**A table of basal-plane phonon-limited resistivity at 300 K, electron–phonon coupling constant, mean nearest-neighbour distance and formation energy for crystals that contain silver**

The table below lists the basal-plane phonon-limited resistivity at 300 K, electron–phonon coupling constant, mean nearest-neighbour distance and formation energy of 8 crystals that contain silver, all calculated with r2SCAN in the unnamed plane-wave code.

\begin{tabular}{lrrrr}
\hline
crystal & basal-plane phonon-limited resistivity at 300 K (μΩ cm) & electron–phonon coupling λ & mean nearest-neighbour distance (Å) & formation energy (eV/atom) \\
\hline
AgPt5 (P4/mmm) & 13.9 & 0.55 & 2.7802 & 0.00 \\
In2Ag (P4/mmm) & 10.4 & 0.49 & 2.9031 & -0.05 \\
Al3NiAg (P3m1) & 5.8 & 0.17 & 2.4747 & -0.31 \\
AlAg5 (P-62m) & 5.5 & 0.23 & 2.8404 & -0.03 \\
Al5Ag (P4/mmm) & 3.8 & 0.42 & 2.8208 & 0.00 \\
Ag3Pt (P6\_3/mmc) & 3.2 & 0.11 & 2.8425 & 0.00 \\
Ag3Pt (I4/mmm) & 2.6 & 0.10 & 2.8557 & -0.01 \\
AgAu (P3m1) & 2.5 & 0.20 & 2.8783 & -0.04 \\
\hline
\end{tabular}

Looking down the column, AgPt5 has the highest basal-plane phonon-limited resistivity at 300 K in the table (13.9 μΩ cm), while AgAu has the lowest (2.5 μΩ cm). Next, compare electron–phonon coupling constant and basal-plane phonon-limited resistivity at 300 K. In this table, a larger electron–phonon coupling constant usually goes along with a higher basal-plane phonon-limited resistivity at 300 K. Looking closely, Al5Ag and Al3NiAg do not fit the pattern. The electron–phonon coupling constant is 0.42 for Al5Ag and 0.17 for Al3NiAg, while the basal-plane phonon-limited resistivity at 300 K is 3.8 μΩ cm for Al5Ag and 5.8 μΩ cm for Al3NiAg, so the basal-plane phonon-limited resistivity at 300 K of Al5Ag is lower.